Crystals of space group R3m and their minimum direct gaps

For 6 crystals of space group R3m, we compute the minimum direct gaps with LDA, using Quantum ESPRESSO, and collect the results in the table below. The crystal structures come from an earlier relaxation with rev-vdW-DF2. The column for mean atomic mass needs no calculation, since the formula alone determines it.

```
crystal   mean atomic mass (u)  minimum direct gap (eV)
Sb2Te2Se                   116                    0.234
Ga2PF                       47                    0.796
Ga2PI                       74                    0.862
Ga2PBr                      63                    1.402
Ga2PCl                      51                    1.628
KScH2F2                     21                    3.193
```

The largest minimum direct gap we find is that of KScH2F2, 3.193 eV, and the smallest minimum direct gap is that of Sb2Te2Se, 0.234 eV. As a rule, the table shows a smaller minimum direct gap for crystals whose mean atomic mass is higher. Ga2PBr does not follow this trend. Its mean atomic mass is higher than that of Ga2PF (63 u against 47 u), but its minimum direct gap is larger (1.402 eV against 0.796 eV). The minimum direct gap does not move steadily in either direction through the series Ga2PF 0.796 eV, Ga2PCl 1.628 eV, Ga2PBr 1.402 eV, Ga2PI 0.862 eV, in which one element moves down its group.